### The formation energy and volume per atom of crystals of three elements

Below, the formation energy and volume per atom of 9 crystals of three elements are shown. These values were obtained from PET-MAD-S 1.6 calculations in UPET 0.3.1.

\begin{tabular}{lrrr}
\hline
crystal & structure & formation energy (eV/atom) & volume per atom (Å³) \\
\hline
In5Sb2P3 & Cm & -0.2818 & 29.067 \\
GeSnSe2 & Cm & -0.2820 & 26.003 \\
KAgCl2 & P-3m1 & -1.4041 & 25.754 \\
BaLaCd10 & Pmmm & -0.2365 & 25.552 \\
GePb2C & P3m1 & 0.9773 & 25.285 \\
Al2Ga3As5 & Imm2 & -0.5109 & 22.864 \\
Zn3TeC & Pmmm & 0.2463 & 17.338 \\
CuBiF4 & R-3m & -1.9739 & 14.017 \\
WMoB8 & C2/m & -0.1894 & 8.424 \\
\hline
\end{tabular}

In this table, no clear relation is seen between formation energy and volume per atom. The volume per atom ranges from 8.424 Å³ for WMoB8 to 29.067 Å³ for In5Sb2P3.